Table of minimum direct gaps for crystals that contain cadmium

Calculations with HSEsol, performed in the unnamed code, yield the minimum direct gaps of the 13 crystals that contain cadmium listed below. Before these calculations, the structures were relaxed with PBE. Unlike the other columns, the mean atomic mass is obtained from the formula and not from calculation.

```
crystal            mean atomic mass (u)  minimum direct gap (eV)
CsLiCdF4 (P4/mmm)                    47                    5.775
Be3CdO4 (Amm2)                       25                    3.735
La4CdS6O (P6_3mc)                    73                    3.311
Mg2ZnCdO4 (Cm)                       36                    2.771
In2CdO4 (spinel)                     58                    2.319
Zn2Cd3S5 (Cm)                        63                    2.212
CdZnS2 (P3m1)                        60                    2.204
ZnCdSnO4 (Pmma)                      51                    1.989
Mg3Cd3Se5S (P3m1)                    70                    1.925
Be3Cd3Se5S (P3m1)                    66                    1.753
Zn3Cd3Se5S (P3m1)                    80                    1.507
Cd3Sn3Se5S (P3m1)                    93                    1.407
Cd3Hg3Se5S (P3m1)                   114                    0.344
```

The minimum direct gap ranges from 0.344 eV for Cd3Hg3Se5S to 5.775 eV for CsLiCdF4. Crystals with a higher mean atomic mass tend to have a smaller minimum direct gap. A counterexample is provided by La4CdS6O and ZnCdSnO4. The mean atomic mass is 73 u for La4CdS6O and 51 u for ZnCdSnO4, so that of La4CdS6O is higher. The minimum direct gap is 3.311 eV for La4CdS6O and 1.989 eV for ZnCdSnO4, so that of La4CdS6O is larger. Of the crystals listed, 5 contain selenium. Their mean minimum direct gap is 1.387 eV, while that of the others is 3.039 eV.